For each of 10 point defects in crystals that contain oxygen, the table lists the density of states near the Fermi level and defect formation energy. These are computed values, obtained with PBE as implemented in CP2K 2026.2.

\begin{tabular}{lrrrr}
\hline
crystal & crystal structure & defect & DOS within 0.4 eV of the Fermi level (states/eV per atom) & defect formation energy (eV) \\
\hline
ZrNbO4 & P-4m2 & O vacancy (next to 2 Nb), cell of 23 atoms & 0.3 & 4.3 \\
Ir3WO8 & Cmmm & O vacancy (site 3 of 3), cell of 23 atoms & 0.5 & 4.1 \\
Ag5Pb2O6 & P-31m & Ag vacancy (6-fold site), cell of 25 atoms & 0.1 & 0.5 \\
KIr4O8 & I4/m & O vacancy (site 2 of 2), cell of 25 atoms & 0.5 & 2.8 \\
TiIr2RuO8 & Cmm2 & Ir vacancy (site 2 of 2), cell of 23 atoms & 0.6 & 2.7 \\
Ba2ZrNbO6 & Fm-3m & Zr-on-Ba antisite, cell of 30 atoms & 0.3 & 3.7 \\
BaSrNb2O6 & P4/mmm & O vacancy (site 3 of 3), cell of 29 atoms & 0.3 & 6.1 \\
Zr3O & R-3c & O vacancy, cell of 31 atoms & 0.7 & 5.6 \\
Zr10Al6O & P-31m & Al vacancy, cell of 33 atoms & 0.9 & 2.2 \\
Sr2TiTaO6 & P4/mmm & Sr vacancy, cell of 29 atoms & 0.1 & 2.8 \\
\hline
\end{tabular}

We see no clear connection between the density of states near the Fermi level and the defect formation energy of these crystals.

Defect energies are given for neutral defects, where atoms are taken from or given to the pure elements.